For 8 zirconium-doped crystals, the table reports the substitution energy and change in volume per atom. All entries come from PBEsol calculations that we run in the unnamed code.

```
crystal    crystal structure                      defect  substitution energy (eV)  change in volume (%)
La2ScInO6             P2_1/c  Zr-doped, cell of 40 atoms                     -3.38                  0.27
Rh                       fcc  Zr-doped, cell of 27 atoms                     -2.20                  1.60
Ni                       fcc  Zr-doped, cell of 27 atoms                     -0.92                  3.26
WMoSi2Ge2               Amm2  Zr-doped, cell of 36 atoms                     -0.34                  1.56
Nb2C               CdI2 type  Zr-doped, cell of 27 atoms                      0.02                  0.89
Sc5Si3              P6_3/mcm  Zr-doped, cell of 48 atoms                      0.05                  0.02
TiSi2                 P6_222  Zr-doped, cell of 27 atoms                      0.34                  2.10
TiB2                  P6/mmm  Zr-doped, cell of 54 atoms                      0.67                  1.28
```

Of all entries, Zr-doped Ni shows the largest change in volume per atom, at 3.26 %, while Zr-doped Sc5Si3 shows the smallest change in volume per atom, at 0.02 %. The substitution energy and the change in volume per atom show no clear relation in this table. Defect energies refer to neutral defects, with atoms exchanged with the pure elements.